For 6 crystals of two elements, we calculated the volume per atom, product of resistivity and mean free path and Drude plasma energy with PBEsol, using VASP 6.6.1, and collect the results here.

| crystal | volume per atom (Å³) | resistivity × mean free path (×10⁻¹⁶ Ω m²) | Drude plasma energy (eV) |
|---|---|---|---|
| YP (rock salt) | 22.0 | 55.3 | 2.5 |
| Ta2Si (I4/mcm) | 15.8 | 18.2 | 3.4 |
| Nb3In (P4/mmm) | 18.3 | 14.6 | 4.0 |
| ScAl (Fd-3m) | 19.0 | 9.5 | 4.2 |
| NbRh3 (Cu3Au type) | 14.2 | 9.2 | 5.7 |
| Ni2Pt (I4/mmm) | 12.1 | 4.8 | 6.8 |

On the whole, entries whose Drude plasma energy is higher show a smaller volume per atom. Compare ScAl and Ta2Si: ScAl has the higher Drude plasma energy, 4.2 eV against 3.4 eV, yet its volume per atom of 19.0 Å³ is larger than the 15.8 Å³ found for Ta2Si. In this set, the volume per atom is largest for YP (22.0 Å³) and smallest for Ni2Pt (12.1 Å³).